# Single layers: density of states near the Fermi level and work function

For 8 single layers, the table gives the density of states near the Fermi level and work function that the unnamed code yields at the r2SCAN level. The structures come from a prior relaxation with r2SCAN+D3(BJ).

<table>
<tr><th>crystal</th><th>DOS within 0.2 eV of the Fermi level (states/eV per atom)</th><th>work function (eV)</th></tr>
<tr><td>CuTe</td><td>0.33</td><td>4.7</td></tr>
<tr><td>NbMoS4</td><td>0.45</td><td>6.2</td></tr>
<tr><td>ZrHfTe2Se2</td><td>0.11</td><td>5.0</td></tr>
<tr><td>ZrHfV2Se8</td><td>0.28</td><td>5.8</td></tr>
<tr><td>NbW2S6</td><td>0.30</td><td>5.9</td></tr>
<tr><td>HfTaNb2S8</td><td>0.36</td><td>5.6</td></tr>
<tr><td>TaMo4Se10</td><td>0.40</td><td>5.6</td></tr>
<tr><td>TaS2</td><td>0.52</td><td>5.1</td></tr>
</table>

The density of states near the Fermi level ranges from 0.11 states/eV per atom for ZrHfTe2Se2 to 0.52 states/eV per atom for TaS2. Across the table, the density of states near the Fermi level gives no clear guide to the work function. The mean density of states near the Fermi level reaches 0.25 states/eV per atom among the 3 crystals that contain hafnium and 0.40 states/eV per atom among the rest.